Computed elastic constant C11, volume per atom and longitudinal speed of sound for crystals that contain sulfur

For 10 crystals that contain sulfur, the elastic constant C11, volume per atom and longitudinal speed of sound given in the table were obtained from MACE-MPA-0 calculations performed with MACE 0.3.16.

```
crystal,C11 (GPa),volume per atom (Å³),longitudinal speed of sound (km/s)
CaMgS2 (R-3m),118.55,20.462,6.841
Li4CS6O (P31m),82.52,16.748,5.766
BeHgS2 (R3m),85.17,20.195,4.092
CaLu2S4 (spinel),69.95,25.766,4.091
Zn2PbS3 (P-3m1),90.79,19.673,4.089
ZnHgS2 (P3m1),81.94,23.398,3.798
CdSnSeS (P4/mmm),70.57,24.379,3.629
Sn3Te2S (P-3m1),69.09,30.013,3.419
Hg3Te2S (I-4m2),64.50,33.600,2.812
Rb4VS4 (P-43m),22.22,32.525,2.235
```

The volume per atom tends to decrease as the elastic constant C11 increases, so that crystals whose elastic constant C11 is higher mostly show a smaller volume per atom. Not all pairs follow the trend. For CaMgS2, the elastic constant C11 is higher than for Li4CS6O (118.55 GPa against 82.52 GPa), while the volume per atom of CaMgS2 (20.462 Å³) is larger than that of Li4CS6O (16.748 Å³). The volume per atom is largest for Hg3Te2S (33.600 Å³) and smallest for Li4CS6O (16.748 Å³).